# Calculated mean nearest-neighbour distance, formation energy, density and lattice parameter b of crystals of space group P2_1/m that contain silicon

Calculations with PBEsol in GPAW provide the mean nearest-neighbour distance, formation energy, density and lattice parameter b of 10 crystals of space group P2_1/m that contain silicon, which are set out in the table below.

\begin{tabular}{lrrrr}
\hline
crystal & mean nearest-neighbour distance (Å) & formation energy (eV/atom) & density (g/cm³) & b (Å) \\
\hline
Co2SiGe & 2.2856 & -0.44 & 7.517 & 3.002 \\
Ni2SiGe & 2.2938 & -0.48 & 7.237 & 3.373 \\
NiPdSiGe & 2.3410 & -0.51 & 7.937 & 3.445 \\
Pd2SiGe & 2.4515 & -0.56 & 8.544 & 3.500 \\
Pt2SiGe & 2.4448 & -0.62 & 13.075 & 3.641 \\
HfTaSiGe & 2.5661 & -0.54 & 11.598 & 3.745 \\
Hf2NiPtSi2 & 2.4829 & -1.05 & 12.233 & 3.822 \\
Si5Sn & 2.3831 & 0.07 & 3.241 & 3.967 \\
Si2GeSn & 2.4353 & 0.09 & 4.274 & 4.081 \\
HfWSiGe & 2.5768 & -0.29 & 11.999 & 4.155 \\
\hline
\end{tabular}

Looking across the table, the lattice parameter b is mostly larger where the mean nearest-neighbour distance is larger, even if this does not hold for every pair of crystals. The comparison between Pd2SiGe and Si5Sn does not fit this picture. The mean nearest-neighbour distance of Pd2SiGe is 2.4515 Å, larger than the 2.3831 Å of Si5Sn, but the lattice parameter b of Pd2SiGe is smaller, at 3.500 Å compared with 3.967 Å.